## Values of maximum gap near the Fermi level, change in volume per atom and distance to the site's neighbours in point defects in crystals that contain rubidium

For 9 point defects in crystals that contain rubidium, the maximum gap near the Fermi level, change in volume per atom and distance to the site's neighbours were calculated with PBE in VASP and are given below.

| crystal | crystal structure | defect | max. gap near the Fermi level (eV) | change in volume (%) | mean distance to neighbours (Å) |
|---|---|---|---|---|---|
| RbLuSe2 | R-3m | Cs-doped, cell of 28 atoms | 2.02 | 0.98 | 3.49 |
| Rb2MnS2 | Ibam | 25% Ba | 0.55 | -4.82 | 3.47 |
| RbBr | Immm | 12.5% Sr, +3% biaxial strain in the (110) plane | 3.67 | 0.36 | 3.17 |
| Rb2Sn2O3 | R-3m | Na-doped, cell of 28 atoms | 1.56 | -0.32 | 2.92 |
| RbLaO2 | R-3m | N-doped, cell of 28 atoms | 2.22 | 0.72 | 2.59 |
| Rb2PtS2 | Immm | 25% Au | 0.71 | 1.75 | 2.54 |
| Rb2KCrF6 | Fm-3m | In-doped, cell of 40 atoms | 2.39 | 3.17 | 2.09 |
| RbAlF4 | P4/mbm | Zn-doped, cell of 24 atoms | 6.50 | 2.28 | 1.97 |
| CsRbCl2O6 | R3m | Se-doped, cell of 30 atoms | 4.17 | 1.26 | 1.69 |

Where the distance to the site's neighbours is larger, the change in volume per atom is usually smaller. The trend does not hold for Cs-doped RbLuSe2 compared with Na-doped Rb2Sn2O3. With a distance to the site's neighbours of 3.49 Å against 2.92 Å, Cs-doped RbLuSe2 still has the larger change in volume per atom, 0.98 % against -0.32 %.

Likewise, In-doped Rb2KCrF6 has a larger distance to the site's neighbours than Se-doped CsRbCl2O6 (2.09 Å vs. 1.69 Å) but the larger change in volume per atom of the two (3.17 % vs. 1.26 %). Cs-doped RbLuSe2 and Rb2MnS2 with 25% Ba are close in distance to the site's neighbours, at 3.49 Å and 3.47 Å, yet their change in volume per atom differs markedly, 0.98 % for Cs-doped RbLuSe2 and -4.82 % for Rb2MnS2 with 25% Ba.